## Table of distance to the site's neighbours and density of states near the Fermi level for point defects in crystals that contain lanthanum

The 11 point defects in crystals that contain lanthanum in the table come with their distance to the site's neighbours and density of states near the Fermi level. These are PBEsol results from VASP.

| crystal | crystal structure | defect | mean distance to neighbours (Å) | DOS within 0.4 eV of the Fermi level (states/eV per atom) |
|---|---|---|---|---|
| LaCo2Ge2 | I4/mmm | 25% Bi | 2.5642 | 0.8 |
| La3AlC | Pm-3m | Sn-doped, cell of 40 atoms | 3.6475 | 0.7 |
| LaTe | rock salt | Cl-doped, cell of 32 atoms | 3.0733 | 0.7 |
| LaPt5 | P6/mmm | 25% Ba | 3.3792 | 0.7 |
| LaScAl4 | Pmma | Cd-doped, cell of 24 atoms | 2.7615 | 0.6 |
| LaRhAs | I4_1md | 10% Si | 2.3170 | 0.6 |
| LaTi2O6 | I-42m | Sr-doped, cell of 36 atoms | 2.7865 | 0.5 |
| LaPd2Sb2 | P4/nmm | Y-doped, cell of 30 atoms | 3.5270 | 0.4 |
| LaAl6 | P4/nbm | Zr-doped, cell of 28 atoms | 3.1408 | 0.3 |
| LaCu2Sn2 | P4/nmm | 12.5% Sb | 2.5764 | 0.3 |
| LaIrSi3 | I4mm | Ge-doped, cell of 25 atoms | 2.6083 | 0.3 |

In these crystals, distance to the site's neighbours and density of states near the Fermi level do not appear to be related in any clear way. The largest distance to the site's neighbours in the table belongs to Sn-doped La3AlC, at 3.6475 Å. The smallest belongs to LaRhAs with 10% Si, at 2.3170 Å.